For 13 crystals that contain aluminium, the bulk modulus, density and minimum optical phonon frequency were calculated with HSE06, using the unnamed code, and are given in the following table.

```
crystal	structure	bulk modulus (GPa)	density (g/cm³)	min. optical phonon at Γ (cm⁻¹)
TiAl5Cu	P4/mmm	101.31	3.7	148
Al2Co	antifluorite	128.45	4.3	271
V2Al	I4/mmm	166.25	5.1	284
LaAlGa	P-6m2	68.25	5.3	85
Al4CoNi2Cu	Pmmm	163.93	6.1	110
Zn2AlAuTe4	I-42m	50.78	6.1	37
Al3Cu2Ru	P4/mmm	147.93	6.5	117
Al4CoNi2Rh	Pmmm	187.26	6.7	143
BaAl2AuGe	I4mm	67.03	6.9	84
Al3Rh2Ru	P4/mmm	219.74	8.2	122
NbAl5Pt2	I4/mmm	143.40	8.4	85
Ta2Al3Pt	P6_3/mmc	192.62	11.5	84
Al3Au5	Cmmm	138.36	13.4	-38
```

Of all crystals listed, Al3Au5 has the highest density (13.4 g/cm³) and TiAl5Cu the lowest (3.7 g/cm³). Crystals with a higher density tend to have a lower minimum optical phonon frequency. A counterexample is provided by Al3Rh2Ru and Zn2AlAuTe4. The density is 8.2 g/cm³ for Al3Rh2Ru and 6.1 g/cm³ for Zn2AlAuTe4, so that of Al3Rh2Ru is higher. The minimum optical phonon frequency is 122 cm⁻¹ for Al3Rh2Ru and 37 cm⁻¹ for Zn2AlAuTe4, so that of Al3Rh2Ru is higher. Following the usual convention, an imaginary frequency is entered in the table as a negative number, and any such entry indicates that the structure in this form is not stable.